**Crystals that contain hafnium: density and mean nearest-neighbour distance**

The density and mean nearest-neighbour distance given here for 7 crystals that contain hafnium are results of HISS+SOC calculations carried out with the unnamed code.

\begin{tabular}{lrrr}
\hline
crystal & structure & density (g/cm³) & mean nearest-neighbour distance (Å) \\
\hline
HfNiSi2 & Pmn2\_1 & 8.8 & 2.422 \\
HfTi2WSi4 & Pm & 8.1 & 2.468 \\
HfSn3O8 & Cmmm & 7.7 & 2.047 \\
HfS2 & Pca2\_1 & 6.8 & 2.530 \\
HfTi2MoSi4 & Pm & 6.8 & 2.467 \\
ZrHfTi2Si4 & Pm & 6.3 & 2.509 \\
HfTi2NiSi4 & Pm & 6.1 & 2.389 \\
\hline
\end{tabular}

Sorting by the density does not bring the mean nearest-neighbour distance into any recognisable order. The mean nearest-neighbour distance ranges from 2.047 Å for HfSn3O8 to 2.530 Å for HfS2. Whether all of these crystals can be made is not shown by calculations of this kind. Some of them exist only on paper.